## Computed lattice parameter a and density for a set of crystals with the rock-salt structure

What follows is a table of lattice parameter a and density for 9 crystals with the rock-salt structure, computed with MACE 0.3.16 at the MACE-MPA-0+D3(BJ) level. The column with the mean atomic mass is taken from the formula of each crystal rather than from the calculations.

| crystal | mean atomic mass (u) | a (Å) | density (g/cm³) |
|---|---|---|---|
| BaTe | 132 | 6.99 | 5.147 |
| MgTe | 76 | 5.88 | 4.968 |
| CsF | 76 | 6.03 | 4.608 |
| MgSe | 52 | 5.42 | 4.312 |
| CaSe | 60 | 5.89 | 3.867 |
| MgO | 20 | 4.21 | 3.587 |
| NaBr | 51 | 5.91 | 3.317 |
| RbH | 43 | 5.92 | 2.775 |
| MgS | 28 | 5.14 | 2.754 |

Across the table, crystals with a larger lattice parameter a tend to have a higher mean atomic mass as well, although the trend is not strict. One departure from this trend is RbH: its lattice parameter a of 5.92 Å is larger than that of MgTe (5.88 Å), yet its mean atomic mass, 43 u, is lower than the 76 u of MgTe. The lattice parameter a increases throughout the series MgO 4.21 Å, MgS 5.14 Å, MgSe 5.42 Å, MgTe 5.88 Å, in which only one element changes, going down its group. The mean lattice parameter a is 5.16 Å among the 4 crystals that contain magnesium and 6.15 Å among the rest.